For 8 crystals of space group I4/mmm that contain lead we calculated the mean nearest-neighbour distance, formation energy and density of states near the Fermi level with r2SCAN in the unnamed code, and the table collects the results.

```
crystal     mean nearest-neighbour distance (Å)  formation energy (eV/atom)  DOS within 0.2 eV of the Fermi level (states/eV per atom)
VPb2O4                                   2.1217                      -1.778                                                       0.23
LaScPb                                   3.2117                      -0.661                                                       1.42
YScPb                                    3.1302                      -0.651                                                       1.18
HgPb2Te2Se                               2.8057                      -0.351                                                       0.17
Pb4Bi2O                                  2.7760                      -0.258                                                       0.19
ThRu2Pb2                                 2.8149                       0.080                                                       0.49
Zn2Ge2Pb                                 2.7054                       0.149                                                       0.26
ZnPb3                                    3.3857                       0.156                                                       0.52
```

Roughly speaking, the crystals that have the higher density of states near the Fermi level are also the ones with the larger mean nearest-neighbour distance, though there are exceptions. VPb2O4 and HgPb2Te2Se go against the trend. VPb2O4 has the higher density of states near the Fermi level of the two (0.23 states/eV per atom versus 0.17 states/eV per atom), but its mean nearest-neighbour distance of 2.1217 Å is smaller than the 2.8057 Å we get for HgPb2Te2Se. The mean nearest-neighbour distance spans from 2.1217 Å for VPb2O4 up to 3.3857 Å for ZnPb3.